For 12 crystals that contain tin, the table gives the band gaps as HSE06 calculations in VASP 6.6.1 yield them. A prior relaxation with PBEsol supplies the crystal structures for these calculations. We derive the mean atomic mass from the formula rather than from the calculations.

```
crystal             mean atomic mass (u)  band gap (eV)
Si4GeSnO12 (C2)                     27.5          5.609
Zr2HfSnO8 (P-1)                     50.6          4.311
Ge3SnO8 (P2)                        38.7          3.502
Li2SnS2O (P1)                       35.5          2.708
HfSn3O8 (Pmmm)                      55.2          2.336
Ti2SnPbO6 (P4/mmm)                  51.8          2.231
Si2Sn (P3m1)                        58.3          0.697
Si4GeSnC2 (I-4)                     41.0          0.623
GeSnTeS (R3m)                       87.8          0.387
PdSnS (Pca2_1)                      85.7          0.371
LiAgSnN2 (P-4m2)                    52.3          0.255
ZnSnN2 (R3m)                        53.0          0.000
```

On the whole, the band gap falls as the mean atomic mass rises: where the mean atomic mass is higher, the band gap is mostly smaller. Compare HfSn3O8 with Si4GeSnC2: the mean atomic mass of HfSn3O8, 55.2 u, exceeds that of Si4GeSnC2, 41.0 u, yet the band gap of HfSn3O8, 2.336 eV, is larger than the 0.623 eV of Si4GeSnC2. ZnSnN2 has the smallest band gap of the set and Si4GeSnO12 the largest, with 0.000 eV and 5.609 eV. Of the crystals in the table, 6 contain oxygen. Their mean band gap is 3.450 eV, against 0.389 eV for the remainder.